**Calculated formation energy, density of states near the Fermi level and mean nearest-neighbour distance for crystals of space group Amm2 that contain tungsten**

Below are formation energy, density of states near the Fermi level and mean nearest-neighbour distance for 8 crystals of space group Amm2 that contain tungsten. The values come from PBE calculations run in VASP. Unlike the other columns, the mean atomic mass needs no calculation. The formula fixes it.

| crystal | formation energy (eV/atom) | DOS within 0.2 eV of the Fermi level (states/eV per atom) | mean nearest-neighbour distance (Å) | mean atomic mass (u) |
|---|---|---|---|---|
| W2Si3Ge | -0.21 | 0.128 | 2.627 | 87.4 |
| NbWSi4 | -0.17 | 0.606 | 2.628 | 64.8 |
| TaW3N4 | -0.35 | 0.475 | 2.205 | 98.6 |
| Hf3Zn4W3 | 0.15 | 0.926 | 2.532 | 134.9 |
| Ti3Zn4W3 | 0.15 | 0.927 | 2.495 | 95.7 |
| VWSi4 | -0.13 | 0.668 | 2.565 | 57.9 |
| Zr3Zn4W3 | 0.14 | 0.997 | 2.539 | 108.7 |
| ZrWSi4 | -0.25 | 0.487 | 2.595 | 64.6 |

Zr3Zn4W3 has the highest density of states near the Fermi level in the table, 0.997 states/eV per atom. W2Si3Ge has the lowest, 0.128 states/eV per atom. The table shows a tendency: a higher density of states near the Fermi level goes mostly with a higher formation energy.

Zr3Zn4W3 and Hf3Zn4W3 go against this. Zr3Zn4W3 has the higher density of states near the Fermi level (0.997 states/eV per atom against 0.926 states/eV per atom), yet its formation energy is lower: 0.14 eV/atom against 0.15 eV/atom. Mean density of states near the Fermi level: 0.950 states/eV per atom for the 3 crystals that contain zinc, 0.473 states/eV per atom for the others.